## Point defects in crystals that contain molybdenum: calculated change in volume per atom, distance to the site's neighbours and maximum gap near the Fermi level

For 12 point defects in crystals that contain molybdenum, the table gives the change in volume per atom, distance to the site's neighbours and maximum gap near the Fermi level. These values come from calculations with r2SCAN+rVV10, carried out in VASP 6.6.1.

```
crystal     crystal structure                      defect  change in volume (%)  mean distance to neighbours (Å)  max. gap near the Fermi level (eV)
Mo2Te3S                  Imm2                    8.33% Bi                 0.132                            2.867                               0.216
Mo4Te7Se                 P3m1                    4.76% Sb                −1.091                            2.728                               0.223
W2Mo2Se7S                P3m1  Ta-doped, cell of 36 atoms                 0.589                            2.564                               0.259
W3MoTe8                  Imm2                    12.5% Bi                 0.352                            2.885                               0.295
WMoTeSe3                 P3m1  Sb-doped, cell of 24 atoms                 4.070                            2.687                               0.340
MoTe2                P6_3/mmc  Sb-doped, cell of 24 atoms                −1.786                            2.736                               0.464
WMo3Te4S4                  Pm  Ta-doped, cell of 24 atoms                 0.692                            2.603                               0.557
Mo2Te3Se                 Pmm2  Sb-doped, cell of 24 atoms                −0.546                            2.772                               0.587
WMoSe2S2                P-6m2  As-doped, cell of 24 atoms                −0.120                            2.535                               0.751
Mo4Te5Se3                  Pm  Bi-doped, cell of 24 atoms                 0.818                            2.871                               0.815
WMo3Te6Se2                 Pm                    8.33% Bi                −0.241                            2.870                               0.816
MoO3                     Pnma                    12.5% Zr                −2.323                            2.067                               0.898
```

In this set, the maximum gap near the Fermi level does not follow the change in volume per atom in any recognisable way.